Table of formation energy and bulk modulus for crystals of space group Imm2

For 6 crystals of space group Imm2 we give the formation energy and bulk modulus. All values were computed with PBEsol using CP2K. Calculations of this sort leave open whether all these crystals can be made. Some have so far existed only on paper.

| crystal | formation energy (eV/atom) | bulk modulus (GPa) |
|---|---|---|
| SiSn | 0.2279 | 51.3 |
| AlIn2SbAs2 | −0.1688 | 52.7 |
| In3Sb2P | −0.0930 | 47.9 |
| AlIn2As2P | −0.2873 | 62.9 |
| Cd2HgSeS2 | −0.4838 | 57.4 |
| Zn3Te2Se | −0.4678 | 53.8 |

- Crystals with a higher bulk modulus mostly have a lower formation energy.
- The tendency does not hold for SiSn and In3Sb2P. Although SiSn has the higher bulk modulus of the two (51.3 GPa, 47.9 GPa), its formation energy of 0.2279 eV/atom is higher than the −0.0930 eV/atom of In3Sb2P.
- The highest formation energy belongs to SiSn (0.2279 eV/atom) and the lowest to Cd2HgSeS2 (−0.4838 eV/atom).